For 9 crystals that contain aluminium I ran PET-MAD-S 1.6 calculations in UPET 0.3.1. The table gives the resulting elastic constant C11, longitudinal speed of sound and formation energy.

| crystal | structure | C11 (GPa) | longitudinal speed of sound (km/s) | formation energy (eV/atom) |
|---|---|---|---|---|
| AlInB2P4 | R3m | 160.37 | 6.9 | -0.149 |
| Ti2AlRu | P3m1 | 196.22 | 5.8 | -0.241 |
| Al2InSb3 | P3m1 | 84.12 | 4.1 | -0.242 |
| AlGa4As3N2 | R3m | 152.74 | 5.5 | -0.301 |
| TiAlWC | P-3m1 | 281.73 | 6.1 | -0.419 |
| AlGaCuSe4 | I-4 | 54.40 | 3.7 | -0.646 |
| Ti3Ta3Al2C4 | P-3m1 | 315.45 | 6.2 | -0.829 |
| ScAl2GaS6 | R3 | 155.62 | 6.7 | -1.299 |
| Sc4AlN5 | R-3m | 435.98 | 10.0 | -2.043 |

The elastic constant C11 ranges from 54.40 GPa for AlGaCuSe4 to 435.98 GPa for Sc4AlN5. Where the longitudinal speed of sound is higher, the elastic constant C11 is mostly higher as well. One exception: AlInB2P4 has a higher longitudinal speed of sound than TiAlWC, 6.9 km/s against 6.1 km/s, but its elastic constant C11 is lower, 160.37 GPa against 281.73 GPa. Mean elastic constant C11: 120.92 GPa for the 3 crystals that contain gallium, 245.65 GPa for the rest.